### Point defects in crystals that contain antimony: density of states near the Fermi level and defect formation energy

The table below lists the density of states near the Fermi level and defect formation energy of 6 point defects in crystals that contain antimony, all calculated with PBEsol in VASP.

| crystal | crystal structure | defect | DOS within 0.4 eV of the Fermi level (states/eV per atom) | defect formation energy (eV) |
|---|---|---|---|---|
| Ta2AgSb3 | P-4m2 | Sb vacancy (5-fold site), cell of 23 atoms | 0.60 | 3.79 |
| Sb | R-3m | Sb vacancy, −2% biaxial strain in the (0001) plane, cell of 31 atoms | 0.36 | 1.20 |
| PtSb2 | Pa-3 | Pt-on-Sb antisite, cell of 24 atoms | 0.26 | 3.36 |
| In3Sb2As | P3m1 | In-on-As antisite, cell of 24 atoms | 0.24 | 1.46 |
| Ga3In2Sb5 | R3m | Ga-on-Sb antisite (site 1 of 5), cell of 30 atoms | 0.18 | 1.01 |
| NaZnSb | P4/nmm | Na vacancy, −1.5% biaxial strain in the (001) plane, cell of 23 atoms | 0.18 | 1.01 |

The defect formation energy and the density of states near the Fermi level mostly rise together here. The tendency does not hold everywhere. Compare the Pt-on-Sb antisite in PtSb2 and the Sb vacancy in Sb: the defect formation energy is 3.36 eV for the Pt-on-Sb antisite in PtSb2 and 1.20 eV for the Sb vacancy in Sb, while the density of states near the Fermi level is 0.26 states/eV per atom for the Pt-on-Sb antisite in PtSb2 and 0.36 states/eV per atom for the Sb vacancy in Sb, so the density of states near the Fermi level of the Pt-on-Sb antisite in PtSb2 is lower. Each defect is neutral, and its energy is computed for atoms exchanged with the pure elements.